## Calculated band gap and density of crystals of space group P1

The table below lists the band gap and density of 8 crystals of space group P1, calculated with PBE+D3(BJ) in VASP 6.6.1. The mean atomic mass listed in the table is not a calculated result. It follows directly from the chemical formula. Band gaps calculated with PBE+D3(BJ) are usually smaller than measured ones.

\begin{tabular}{lrrr}
\hline
crystal & mean atomic mass (u) & band gap (eV) & density (g/cm³) \\
\hline
WSe2 & 113.93 & 1.4 & 8.700 \\
Ba7Ti8O24 & 44.31 & 0.0 & 5.459 \\
Sn5Se4S6 & 73.45 & 0.9 & 5.120 \\
Sc12H & 41.58 & 0.0 & 2.988 \\
Al & 26.98 & 0.0 & 2.827 \\
SiC & 20.05 & 0.0 & 2.737 \\
MgH16Cl2O8 & 8.86 & 3.8 & 1.299 \\
Cl & 35.45 & 1.1 & 1.208 \\
\hline
\end{tabular}

The density ranges from 1.208 g/cm³ for Cl to 8.700 g/cm³ for WSe2. A higher mean atomic mass generally goes together with a higher density in this table. Comparing Cl with SiC gives a counterexample. The mean atomic mass is higher for Cl (35.45 u against 20.05 u), while the density is lower (1.208 g/cm³ against 2.737 g/cm³). The lower density of Cl despite its heavier atoms is explained by its volume per atom, which is 48.75 Å³, compared with 12.16 Å³ for SiC.